Table of surface energy, electron affinity and band gap for films with (001) faces that contain oxygen

The table lists the surface energy, electron affinity and band gap of 9 films with (001) faces that contain oxygen. I calculated all values with r2SCAN in VASP 6.6.1.

\begin{tabular}{lrrrrr}
\hline
crystal & crystal structure & film & surface energy (J/m²) & electron affinity (eV) & band gap (eV) \\
\hline
BaO(001) & rock salt & 8.4 Å & 0.443 & 0.8 & 2.4 \\
ZrTiO4(001) & C2/m & 7.2 Å & 1.472 & 3.1 & 3.3 \\
CsReO4(001) & I4\_1/amd & 11.0 Å & 0.146 & 3.2 & 4.5 \\
TiO2(001) & Pbcn & 9.8 Å & 1.308 & 4.4 & 2.9 \\
CdO(001) & P4\_2/mnm & 7.2 Å & 1.069 & 5.0 & 0.9 \\
Ta2O5(001) & C2/c & 10.7 Å & 1.756 & 5.4 & 3.3 \\
PbO2(001) & rutile & 8.5 Å & 1.374 & 6.6 & 0.2 \\
Nb2Cu3O8(001) & P-1 & 17.3 Å & 1.017 & 6.8 & 0.7 \\
NbNiO4(001) & P2/c & 9.9 Å & 1.194 & 7.1 & 0.5 \\
\hline
\end{tabular}

At the top of the band gap range is CsReO4(001) with 4.5 eV, and at the bottom is PbO2(001) with 0.2 eV. Crystals with a larger band gap mostly have a smaller electron affinity. An exception to this is Ta2O5(001). Its band gap (3.3 eV) is larger than that of BaO(001) (2.4 eV), yet its electron affinity (5.4 eV) is larger than the 0.8 eV of BaO(001).